### Single layers and their calculated minimum direct gap and ionisation energy

We computed the minimum direct gap and ionisation energy of 20 single layers with HSE06@PBE in GPAW 26.7.0. The values are listed below. The geometries entering these calculations come from a prior relaxation with r2SCAN.

| crystal | minimum direct gap (eV) | ionisation energy (eV) |
|---|---|---|
| BiSbSe3 | 1.532 | 5.899 |
| InI | 2.811 | 5.279 |
| WTe2 | 1.412 | 4.810 |
| BiOF | 5.346 | 7.939 |
| Sb2Te3 | 1.139 | 5.053 |
| Sn2Se3S | 1.629 | 6.600 |
| BN | 6.171 | 6.630 |
| P | 2.885 | 6.633 |
| CdMoTeO6 | 4.838 | 8.875 |
| Tl2S | 2.114 | 5.024 |
| SnSe2 | 1.806 | 6.497 |
| InTe | 2.113 | 5.761 |
| LaTe2I2 | 1.871 | 6.078 |
| Al4Se3S | 2.898 | 6.315 |
| SnPHO3 | 5.340 | 6.879 |
| ZrI2 | 0.880 | 4.202 |
| BiSbS3 | 1.957 | 6.293 |
| MgI2 | 5.023 | 7.039 |
| Al3TeSeS | 2.552 | 6.105 |
| PbS | 2.317 | 4.866 |

At the two ends of the range in minimum direct gap are BN, with 6.171 eV, and ZrI2, with 0.880 eV. In most cases, a larger minimum direct gap goes together with a higher ionisation energy. A comparison of InI with Sn2Se3S runs against this tendency: InI has a larger minimum direct gap (2.811 eV against 1.629 eV), and yet its ionisation energy, 5.279 eV, is lower than the 6.600 eV of Sn2Se3S. If the table is split into the 3 crystals that contain oxygen and the others, the mean minimum direct gap is 5.175 eV for the first group and 2.418 eV for the second.